Results for crystals of three elements: density and mean nearest-neighbour distance

The values below are density and mean nearest-neighbour distance of 8 crystals of three elements, computed with MACE-MPA-0+D3(BJ) as implemented in MACE. The mean atomic mass is not a calculated result but follows from the formula.

```
crystal          density (g/cm³)  mean atomic mass (u)  mean nearest-neighbour distance (Å)
Sr3GeO (Pm-3m)              4.70                  70.3                               2.7005
Sn4Se3S5 (P3m1)             5.13                  72.7                               2.6110
GdYO3 (P3m1)                7.07                  58.8                               2.2920
YSbO4 (P2/c)                5.92                  45.8                               2.0236
Bi2SeO5 (Aem2)              7.42                  72.1                               1.9675
GaBN2 (P-4m2)               5.42                  27.1                               1.7004
Si3GeO8 (P3m1)              2.18                  23.7                               1.6206
Si3CO8 (P3m1)               2.04                  18.7                               1.5072
```

Where the mean nearest-neighbour distance is larger, the mean atomic mass is usually higher too. Against this tendency, GdYO3 combines a larger mean nearest-neighbour distance than Bi2SeO5 (2.2920 Å against 1.9675 Å) with a mean atomic mass that is lower (58.8 u against 72.1 u). The largest mean nearest-neighbour distance in the table belongs to Sr3GeO (2.7005 Å), the smallest to Si3CO8 (1.5072 Å).